Calculated bulk modulus, elastic constant C44, Fermi velocity and Poisson's ratio for elemental crystals

In this exercise we look at 14 elemental crystals. For each one, the bulk modulus, elastic constant C44, Fermi velocity and Poisson's ratio were calculated with PBEsol, using CP2K.

```json
[
  {"crystal": "Re (fcc)", "bulk modulus (GPa)": 393.82, "C44 (GPa)": 228.5, "mean Fermi velocity (×10⁵ m/s)": 7.3, "Poisson's ratio": 0.2905},
  {"crystal": "Rh (fcc)", "bulk modulus (GPa)": 303.13, "C44 (GPa)": 217.3, "mean Fermi velocity (×10⁵ m/s)": 6.2, "Poisson's ratio": 0.2511},
  {"crystal": "Cr (bcc)", "bulk modulus (GPa)": 288.21, "C44 (GPa)": 108.8, "mean Fermi velocity (×10⁵ m/s)": 5.3, "Poisson's ratio": 0.2947},
  {"crystal": "Au (fcc)", "bulk modulus (GPa)": 184.56, "C44 (GPa)": 39.0, "mean Fermi velocity (×10⁵ m/s)": 13.1, "Poisson's ratio": 0.4322},
  {"crystal": "Hf (fcc)", "bulk modulus (GPa)": 106.67, "C44 (GPa)": 71.5, "mean Fermi velocity (×10⁵ m/s)": 4.7, "Poisson's ratio": 0.3016},
  {"crystal": "Zr (P6/mmm)", "bulk modulus (GPa)": 101.44, "C44 (GPa)": 29.8, "mean Fermi velocity (×10⁵ m/s)": 3.4, "Poisson's ratio": 0.3155},
  {"crystal": "Zr (fcc)", "bulk modulus (GPa)": 96.92, "C44 (GPa)": 48.9, "mean Fermi velocity (×10⁵ m/s)": 5.2, "Poisson's ratio": 0.3568},
  {"crystal": "Al (P6_3/mmc)", "bulk modulus (GPa)": 79.73, "C44 (GPa)": 23.8, "mean Fermi velocity (×10⁵ m/s)": 12.8, "Poisson's ratio": 0.3394},
  {"crystal": "Ge (Pm-3m)", "bulk modulus (GPa)": 71.16, "C44 (GPa)": 8.4, "mean Fermi velocity (×10⁵ m/s)": 14.2, "Poisson's ratio": 0.3562},
  {"crystal": "Sc (hcp)", "bulk modulus (GPa)": 57.14, "C44 (GPa)": 32.1, "mean Fermi velocity (×10⁵ m/s)": 2.4, "Poisson's ratio": 0.2535},
  {"crystal": "Bi (Pm-3m)", "bulk modulus (GPa)": 49.83, "C44 (GPa)": 5.0, "mean Fermi velocity (×10⁵ m/s)": 16.7, "Poisson's ratio": 0.3428},
  {"crystal": "Sn (Pm-3m)", "bulk modulus (GPa)": 48.27, "C44 (GPa)": 2.9, "mean Fermi velocity (×10⁵ m/s)": 13.5, "Poisson's ratio": 0.3761},
  {"crystal": "Tl (bcc)", "bulk modulus (GPa)": 37.09, "C44 (GPa)": 12.9, "mean Fermi velocity (×10⁵ m/s)": 12.9, "Poisson's ratio": 0.4054},
  {"crystal": "Li (bcc)", "bulk modulus (GPa)": 13.76, "C44 (GPa)": 12.2, "mean Fermi velocity (×10⁵ m/s)": 8.8, "Poisson's ratio": 0.3284}
]
```

Now compare elastic constant C44 with bulk modulus. On the whole, the crystals with a higher elastic constant C44 are also the ones whose bulk modulus is higher. An exception appears with Sc and Al. Although Sc has the higher elastic constant C44 (32.1 GPa against 23.8 GPa), its bulk modulus of 57.14 GPa is lower than the 79.73 GPa of Al. Tl and Ge also go against the tendency. The elastic constant C44 of Tl is higher (12.9 GPa versus 8.4 GPa), and still the bulk modulus of Tl, at 37.09 GPa, is lower than that of Ge, at 71.16 GPa.